For this table we took 7 crystals that contain nitrogen and ran r2SCAN calculations in the unnamed code to get their elastic constant C12, density, Debye temperature and density of states near the Fermi level.

```
crystal    structure  C12 (GPa)  density (g/cm³)  elastic Debye temperature (K)  DOS within 0.2 eV of the Fermi level (states/eV per atom)
Nb2WCN2        P-6m2      249.9           10.471                          649.7                                                       0.23
Zr2TaC2N        P3m1      138.6            9.166                          633.8                                                       0.28
NbW2CN2        P-6m2      201.0           13.258                          655.6                                                       0.28
ZrHf2TaN4      I-4m2      121.3           12.437                          524.8                                                       0.35
Zr2TiTaN4     P4/mmm      139.8            8.739                          646.9                                                       0.39
HfV3N4        P4/mmm      238.4            8.412                          674.4                                                       0.80
Sc3AgN         Pm-3m      108.2            4.936                          293.4                                                       1.35
```

Looking down the elastic constant C12 column, Nb2WCN2 came out on top with 249.9 GPa, while Sc3AgN was at the other end with 108.2 GPa. As a tendency rather than a strict rule, the crystals with the higher elastic constants C12 also had the higher Debye temperatures. An exception we marked was Nb2WCN2. Its elastic constant C12 of 249.9 GPa was higher than the 201.0 GPa of NbW2CN2, but its Debye temperature of 649.7 K came out lower than the 655.6 K of NbW2CN2. Among the 3 crystals that contain tantalum, the average elastic constant C12 was 133.2 GPa, against 199.4 GPa among all the others.